### Crystals of three elements compared by effective electron mass, volume per atom, formation energy and effective hole mass

For a first look at crystals of three elements, the table shows the effective electron mass, volume per atom, formation energy and effective hole mass of 10 of them, as calculated with r2SCAN in the unnamed plane-wave code.

\begin{tabular}{lrrrrr}
\hline
crystal & structure & electron mass (mₑ) & volume per atom (Å³) & formation energy (eV/atom) & hole mass (mₑ) \\
\hline
Si9GeSn2 & P31m & 0.29 & 22.5 & 0.11 & 0.20 \\
SnSiO4 & Cmmm & 0.30 & 9.9 & -2.23 & 1.37 \\
MgZn5Te6 & Pmm2 & 0.13 & 29.4 & -0.64 & 0.26 \\
Cd5S4O & I-4m2 & 0.14 & 23.1 & -0.87 & 0.36 \\
SrCd2O3 & Immm & 0.23 & 14.9 & -1.76 & 1.09 \\
Si3GeSn2 & Cm & 0.22 & 24.9 & 0.09 & 0.12 \\
NbInO4 & Cmmm & 0.72 & 12.4 & -2.46 & 1.92 \\
AlAgTe2 & I-42d & 0.14 & 30.7 & -0.44 & 0.31 \\
GaB5P6 & P31m & 0.30 & 12.9 & -0.37 & 0.32 \\
Al2AsP & R3m & 0.32 & 21.7 & -0.68 & 0.31 \\
\hline
\end{tabular}

The highest formation energy belongs to Si9GeSn2 (0.11 eV/atom), and the lowest to NbInO4 (−2.46 eV/atom). Crystals with a higher formation energy mostly have a smaller effective hole mass. Here is one case that does not fit: the formation energy is −0.37 eV/atom for GaB5P6 and −0.64 eV/atom for MgZn5Te6, while the effective hole mass is 0.32 mₑ for GaB5P6 and 0.26 mₑ for MgZn5Te6, so GaB5P6 has the larger effective hole mass of the two.